Densities of states near the Fermi level in a set of crystals that contain platinum

Below are 12 crystals that contain platinum. Their densities of states near the Fermi level come from WC calculations carried out in FLEUR. All structures were taken after a relaxation with r2SCAN. The formula alone fixes the mean atomic mass, so this column is not a calculated result.

| crystal | mean atomic mass (u) | DOS within 0.2 eV of the Fermi level (states/eV per atom) |
|---|---|---|
| Fe2PdPt5 (I4/mmm) | 149.19 | 1.13 |
| LiPt8 (I4/mmm) | 174.18 | 1.02 |
| PtRu7 (Fmm2) | 112.82 | 0.88 |
| PtPb (P6/mmm) | 201.14 | 0.72 |
| PtSe2 (Pnnm) | 117.67 | 0.53 |
| Pt2W3Si4 (C2/m) | 117.11 | 0.50 |
| Al5Pt (P4/mmm) | 55.00 | 0.39 |
| CoNiPt2Ge4 (Pm) | 99.79 | 0.38 |
| BaPt2B2 (I4/mmm) | 109.82 | 0.30 |
| PdPtSiGe (Pmn2_1) | 100.55 | 0.27 |
| NiPtSi2 (Pmc2_1) | 77.49 | 0.24 |
| PtSnS4 (P2/m) | 73.67 | 0.12 |

A higher density of states near the Fermi level tends to go with a higher mean atomic mass in this table. Al5Pt and PdPtSiGe go against this tendency: Al5Pt has the higher density of states near the Fermi level (0.39 states/eV per atom against 0.27 states/eV per atom), yet its mean atomic mass, 55.00 u, is lower than that of PdPtSiGe, 100.55 u. A second case of this kind involves Fe2PdPt5 and PtPb. Here Fe2PdPt5 has the higher density of states near the Fermi level (1.13 states/eV per atom versus 0.72 states/eV per atom), and still the mean atomic mass of Fe2PdPt5, 149.19 u, is lower than that of PtPb, 201.14 u.